We calculate the density and volume per atom of 9 crystals of space group R-3m. We use PBEsol and run the calculations in VASP 6.6.1. The table below shows the results. The formula fixes the mean atomic mass. The calculations do not produce it.

```
crystal  density (g/cm³)  mean atomic mass (u)  volume per atom (Å³)
CuAu                14.9                130.26                  14.5
PtSb                12.9                158.42                  20.4
ScTlH6               6.2                 31.92                   8.5
BaSrO2               5.6                 64.24                  19.0
Al2SbP3              4.0                 44.77                  18.4
Ba                   3.8                137.33                  60.1
Mg2SbCl              3.5                 51.45                  24.6
Ca2F                 2.2                 33.05                  24.7
Na                   1.1                 22.99                  36.4
```

ScTlH6 shows the smallest volume per atom, 8.5 Å³. Ba shows the largest, 60.1 Å³. The volume per atom and the density tend to move in opposite directions. A larger volume per atom usually goes with a lower density. Al2SbP3 has a volume per atom of 18.4 Å³ and a density of 4.0 g/cm³. PtSb has a larger volume per atom, 20.4 Å³. Its density, 12.9 g/cm³, is nonetheless higher. This pair goes against the trend. Why is PtSb denser than Al2SbP3 when its atoms take more room? The mean atomic mass of PtSb is 158.42 u, while that of Al2SbP3 is 44.77 u. Since density is mass divided by volume per atom, this larger mass outweighs the larger volume.